rSCAN calculations with GPAW were performed for 13 crystals that contain caesium, and the resulting minimum direct gaps are given in the table. The crystal structures were not relaxed in these calculations but taken from a prior relaxation with PBEsol. The values of the mean atomic mass are derived from the composition alone and are not results of the calculations.

| crystal | mean atomic mass (u) | minimum direct gap (eV) |
|---|---|---|
| CsCuI3 (C222_1) | 115.43 | 0.37 |
| CsGeI3 (R3m) | 117.25 | 0.46 |
| CsGeBr3 (R3m) | 89.05 | 0.65 |
| CsRbSnI3Br3 (C2) | 106.39 | 0.92 |
| CsRbTiI3Br3 (C2) | 98.52 | 0.97 |
| CsCuO (Cmcm) | 70.82 | 1.34 |
| CsNaPb2I6 (P4/mmm) | 133.17 | 1.51 |
| CsNaPb2Br6 (P4/mmm) | 104.97 | 1.86 |
| Cs2CdPbCl6 (P4/mmm) | 79.81 | 2.75 |
| Cs2NaScCl6 (Fm-3m) | 54.65 | 4.44 |
| CsAlO2 (Fd-3m) | 47.97 | 5.37 |
| Cs5Br2Cl3 (Cmmm) | 93.07 | 5.40 |
| CsNbF6 (R-3) | 42.48 | 6.17 |

A broad inverse correlation between mean atomic mass and minimum direct gap is observed, with a higher mean atomic mass mostly going together with a smaller minimum direct gap. One counterexample is found in CsNaPb2I6, whose mean atomic mass is higher than that of CsGeBr3 (133.17 u against 89.05 u) while its minimum direct gap is larger (1.51 eV against 0.65 eV). Averaged over the 5 crystals that contain iodine, the minimum direct gap amounts to 0.85 eV. The average over the rest of the table is 3.50 eV.